Here is a table of 7 point defects in crystals that contain manganese with their density of states near the Fermi level and maximum atomic spin moment, all calculated with PBE in VASP.

```
crystal     crystal structure                                       defect  DOS within 0.4 eV of the Fermi level (states/eV per atom)  max. spin moment of an atom (μB)
MnZn5O6                  P3m1                                       20% Ga                                                      0.096                               4.4
MnHg                CsCl type                 Hg vacancy, cell of 31 atoms                                                      0.639                               3.9
MnNiCu2As2             P2_1/m                                     12.5% Sb                                                      0.496                               3.5
MnFe2Pt                  Pmm2                                       25% Pb                                                      1.031                               3.3
MnNiGe               P6_3/mmc                                     8.33% Au                                                      0.680                               3.1
Mn6SnBi                 P-6m2  Mn vacancy (10-fold site), cell of 23 atoms                                                      0.980                               2.8
LuMnCoSi2               I-4m2                 Co vacancy, cell of 24 atoms                                                      0.732                               2.1
```

Of all the entries, MnZn5O6 with 20% Ga comes out with the largest maximum atomic spin moment (4.4 μB) and the Co vacancy in LuMnCoSi2 with the smallest (2.1 μB). On the whole, the density of states near the Fermi level goes down as the maximum atomic spin moment goes up: where the maximum atomic spin moment is larger, the density of states near the Fermi level is usually lower. The trend does not hold everywhere. MnFe2Pt with 25% Pb has a larger maximum atomic spin moment than the Co vacancy in LuMnCoSi2 (3.3 μB vs. 2.1 μB), and still its density of states near the Fermi level (1.031 states/eV per atom) is higher than that of the Co vacancy in LuMnCoSi2 (0.732 states/eV per atom).